## Crystals of space group R3m and their calculated transverse speed of sound, estimated Vickers hardness, mean nearest-neighbour distance and bulk modulus

Here we collect 16 crystals of space group R3m together with their transverse speed of sound, estimated Vickers hardness, mean nearest-neighbour distance and bulk modulus. Every value was calculated with PBE, using VASP 6.6.1.

| crystal | transverse speed of sound (km/s) | estimated Vickers hardness (GPa) | mean nearest-neighbour distance (Å) | bulk modulus (GPa) |
|---|---|---|---|---|
| AlGa3InSb5 | 2.2 | 4 | 2.71 | 43 |
| Al4InSb5 | 2.5 | 4 | 2.71 | 47 |
| In4SbAsP2 | 2.2 | 4 | 2.63 | 49 |
| AlIn4As3P2 | 2.5 | 4 | 2.57 | 55 |
| GaIn3SbP3 | 2.5 | 4 | 2.53 | 54 |
| AlGa4As5 | 2.9 | 6 | 2.49 | 62 |
| Al4GaAs4P | 3.4 | 6 | 2.45 | 69 |
| Al4As3P | 3.5 | 6 | 2.44 | 71 |
| Al4SbAsP2 | 3.5 | 6 | 2.44 | 67 |
| Al5As3P2 | 3.7 | 6 | 2.42 | 73 |
| Al2AsP | 3.8 | 7 | 2.41 | 75 |
| Al4AsP3 | 4.1 | 7 | 2.39 | 79 |
| Al5AsP4 | 4.2 | 7 | 2.39 | 79 |
| Al5As2PN2 | 2.9 | 4 | 2.14 | 91 |
| B4SbAsP2 | 5.2 | 18 | 2.02 | 133 |
| InAlN2 | 3.7 | 11 | 1.96 | 150 |

Crystals with a larger mean nearest-neighbour distance mostly have a lower bulk modulus. One exception: AlIn4As3P2 has a larger mean nearest-neighbour distance than GaIn3SbP3 (2.57 Å against 2.53 Å), while its bulk modulus is higher (55 GPa against 54 GPa). The bulk modulus ranges from 43 GPa for AlGa3InSb5 up to 150 GPa for InAlN2.